The table below lists the volume per atom, formation energy, band gap and density of 14 crystals that contain oxygen, as calculated with PBE in CP2K.

```
crystal,structure,volume per atom (Å³),formation energy (eV/atom),band gap (eV),density (g/cm³)
NbW2O8,Amm2,11.8,-2.29,0.00,7.534
Cd6SiGeO2,Imm2,20.0,-0.14,0.00,6.711
ZnCuO2,P4/mmm,10.0,-0.84,0.00,6.707
NbRuW2O8,Cmmm,11.3,-1.94,0.00,8.432
CrW2TeO12,Pm,14.4,-1.50,0.00,5.317
Ba2TiVO6,P4/mmm,12.9,-2.87,0.00,6.037
VGaO4,P-42_1m,10.6,-1.96,0.55,4.841
TaAl2BiO8,P2,10.9,-2.21,0.97,7.290
ScBiO3,P3m1,14.0,-2.08,1.09,7.145
TaV2SbO10,P4,13.3,-2.08,1.17,5.053
Ge2SnO6,C222,18.8,-1.30,2.25,3.529
Ca3PbO4,C2/m,15.2,-2.43,2.58,5.336
Ge2CO6,C2,11.6,-1.24,3.36,4.040
ZrO2,P4_2/nmc,11.6,-3.40,4.05,5.877
```

For this set, the density and the volume per atom appear to be unrelated. Density is obtained by dividing the mean atomic mass by the volume per atom. For a mass in u and a volume in Å³, the quotient is multiplied by 1.6605 to give g/cm³. Of the crystals in the table, 3 contain germanium. Their mean volume per atom is 16.8 Å³, and that of the others 12.4 Å³. Cd6SiGeO2 (density 6.711 g/cm³, volume per atom 20.0 Å³) and ZnCuO2 (density 6.707 g/cm³, volume per atom 10.0 Å³) agree closely in the first property and differ clearly in the second.